All 12 point defects in crystals that contain aluminium in the table were calculated in the unnamed code with HSE06, and the change in volume per atom and density of states near the Fermi level given are the resulting values.

| crystal | crystal structure | defect | change in volume (%) | DOS within 0.4 eV of the Fermi level (states/eV per atom) |
|---|---|---|---|---|
| TaAlCo2 | Heusler | W-doped, cell of 32 atoms | -0.438 | 0.153 |
| Al3Cu2 | P-3m1 | Sn-doped, cell of 30 atoms | 2.560 | 0.224 |
| MnAl12 | Im-3 | Fe-doped, cell of 52 atoms | -0.100 | 0.229 |
| Al5Mo | R-3c | As-doped, cell of 48 atoms | 0.322 | 0.229 |
| Sr3NbAl2O9 | P-3m1 | 11.1% La | -0.061 | 0.262 |
| AlCo | CsCl type | Ni-doped, cell of 32 atoms | 0.414 | 0.286 |
| Nb2AlC | P6_3/mmc | 5.56% Sn | 0.488 | 0.289 |
| Al | I4/mmm | 1.56% Ru | -0.999 | 0.328 |
| AlNi | CsCl type | 12.5% Hf | 5.337 | 0.350 |
| Nb2AlMo2C3 | P6_3/mmc | 4.17% P | 1.205 | 0.367 |
| Ti3AlC | Pm-3m | Nb-doped, cell of 40 atoms | 0.389 | 0.457 |
| AlPt3 | Cu3Au type | Si-doped, cell of 32 atoms | -0.169 | 0.465 |

We see no consistent pattern between the change in volume per atom and the density of states near the Fermi level among these entries. Of all the entries, AlNi with 12.5% Hf comes out with the largest change in volume per atom (5.337 %) and Al with 1.56% Ru with the smallest change in volume per atom (-0.999 %).